## Calculated outward shift of the neighbours and maximum shift of a host atom for silicon vacancies

Entries: 16 silicon vacancies. For each, outward shift of the neighbours and maximum shift of a host atom as calculated with PET-OMat-S (UPET).

| crystal | crystal structure | defect | mean outward shift of neighbours (Å) | max. shift of a host atom (Å) |
|---|---|---|---|---|
| Si3GeSn2 | P3m1 | Si vacancy (next to 3 Ge and 1 Si), cell of 23 atoms | -0.6 | 1.917 |
| Si4Ge3C | Cm | Si vacancy (site 1 of 4), cell of 31 atoms | -0.2 | 1.811 |
| Si3N4 | P31c | Si vacancy (site 1 of 2), cell of 27 atoms | 0.5 | 1.072 |
| Si7Ge | R3m | Si vacancy (site 5 of 7), cell of 31 atoms | 0.2 | 0.831 |
| VInSi2O8 | I-4m2 | Si vacancy (site 1 of 2), cell of 35 atoms | 0.2 | 0.714 |
| Si | Cmcm | Si vacancy (site 2 of 2), +1% biaxial strain in the (11-20) plane, cell of 31 atoms | 0.4 | 0.690 |
| Si2GeC | P3m1 | Si vacancy (site 1 of 6), cell of 35 atoms | 0.4 | 0.538 |
| Si9Ge | I-4 | Si vacancy (site 2 of 3), cell of 39 atoms | -0.4 | 0.459 |
| Zn2SiO4 | I-42d | Si vacancy, cell of 27 atoms | 0.2 | 0.374 |
| Si11Ge | Cm | Si vacancy (site 11 of 11), cell of 35 atoms | -0.2 | 0.374 |
| HfTiTa2Si8 | Pm | Si vacancy (site 5 of 8), cell of 23 atoms | -0.1 | 0.364 |
| Si7Ge5 | Cm | Si vacancy (site 5 of 7), cell of 35 atoms | -0.3 | 0.344 |
| BaMg2Zn2Si3 | P-4m2 | Si vacancy (5-fold site), cell of 31 atoms | 0.0 | 0.301 |
| SiGe7 | P-43m | Si vacancy, cell of 31 atoms | -0.3 | 0.282 |
| Ge2SiN4 | Pm | Si vacancy (site 2 of 2), cell of 41 atoms | 0.1 | 0.196 |
| ZrSi | Pnma | Si vacancy, cell of 31 atoms | 0.0 | 0.071 |

Range of outward shift of the neighbours: from -0.6 Å for the Si vacancy in Si3GeSn2 to 0.5 Å for the Si vacancy in Si3N4. Checked outward shift of the neighbours against maximum shift of a host atom: no clear connection in these data.